## Table of band gap and density for crystals that contain sulfur

In SIESTA, we ran PBEsol calculations on 11 crystals that contain sulfur. The table holds the resulting band gap and density.

| crystal | structure | band gap (eV) | density (g/cm³) |
|---|---|---|---|
| Li2SnS3 | Cmc2_1 | 2.053 | 2.88 |
| Mg2Zn2Se3S | P3m1 | 1.922 | 3.89 |
| YAuS2 | R-3m | 1.693 | 5.57 |
| Tl3AsS3 | R3m | 0.636 | 7.12 |
| In2Ag2Te3S | C2 | 0.178 | 5.78 |
| TiPbS4 | Cmmm | 0.000 | 4.61 |
| Ba2TiSbS6 | P-3m1 | 0.000 | 4.43 |
| LiTiS2 | P-3m1 | 0.000 | 3.21 |
| Co2PdS4 | spinel | 0.000 | 5.52 |
| SiS2 | rutile | 0.000 | 2.92 |
| Zn4P2S | P4/mmm | 0.000 | 4.91 |

Of all crystals in the table, Tl3AsS3 has the highest density (7.12 g/cm³), and Li2SnS3 has the lowest density (2.88 g/cm³). The band gap does not follow the density in any clear way here. The density is practically the same for Li2SnS3 (2.88 g/cm³) and for SiS2 (2.92 g/cm³). Even so, the band gap of Li2SnS3 is 2.053 eV and that of SiS2 is 0.000 eV.